Listed in this table are 9 point defects in crystals that contain silicon, together with their maximum gap near the Fermi level, change in volume per atom and distance to the site's neighbours. All values were calculated with PBE using GPAW.

```
crystal,crystal structure,defect,max. gap near the Fermi level (eV),change in volume (%),mean distance to neighbours (Å)
BaNa2Si4,Ima2,"Sr-doped, cell of 28 atoms",0.752,-1.46,3.5937
Si4Ge3,Cm,6.25% P,0.438,-0.39,2.4226
SiC,P6_3mc,4.17% P,1.734,-0.50,1.8337
ZnSiH6,Imma,"F-doped, cell of 32 atoms",1.529,1.06,1.7261
SiGe,Imm2,"As-doped, −1.2% biaxial strain in the (110) plane, cell of 32 atoms",0.370,0.38,2.4510
Si7Ge,P-43m,25% Ga,0.397,0.14,2.4195
Si3C5,P-43m,"B-doped, cell of 32 atoms",1.369,-2.56,1.7252
Si4Ge,R-3m,"P-doped, cell of 30 atoms",0.344,-0.67,2.3697
TiSiO4,Cmmm,6.25% F,1.354,0.84,2.0854
```

As a rule, the distance to the site's neighbours and the maximum gap near the Fermi level move in opposite directions in this table, although individual crystals may depart from this. An exception is found in Sr-doped BaNa2Si4 and P-doped Si4Ge. The distance to the site's neighbours of Sr-doped BaNa2Si4 is larger (3.5937 Å against 2.3697 Å), but its maximum gap near the Fermi level, at 0.752 eV, is larger than that of P-doped Si4Ge, at 0.344 eV. The 4 crystals that contain germanium have a mean maximum gap near the Fermi level of 0.387 eV, while the remaining crystals have a mean of 1.348 eV.